Computed change in volume per atom and gap between filled and empty levels for point defects in crystals that contain oxygen

All entries in the table come from HSE06 calculations in VASP and give the change in volume per atom and gap between filled and empty levels of 10 point defects in crystals that contain oxygen.

| crystal | crystal structure | defect | change in volume (%) | gap between filled and empty levels (eV) |
|---|---|---|---|---|
| ZrO2 | P2_1/c | Ni-doped, cell of 24 atoms | -2.637 | 2.473 |
| Bi2SeO2 | I4/mmm | 25% Ga | -0.335 | 1.468 |
| TiO2 | I4_1/amd | 25% Pd | 0.811 | 2.717 |
| HfO2 | P4_2/nmc | Rh-doped, cell of 24 atoms | 0.841 | 2.502 |
| ZnO | zinc blende | 12.5% H | 1.544 | 0.000 |
| MgO | rock salt | Ca-doped, cell of 54 atoms | 1.965 | 6.432 |
| SrO2 | Cmcm | 25% Ba | 5.226 | 4.360 |
| AlAgO2 | P6_3/mmc | Pb-doped, cell of 32 atoms | 6.757 | 0.000 |
| SiO2 | rutile | 25% Se | 11.702 | 3.184 |
| SrCu2O2 | I4_1/amd | 25% Cd | 15.912 | 0.000 |

The table shows no clear relation between change in volume per atom and gap between filled and empty levels.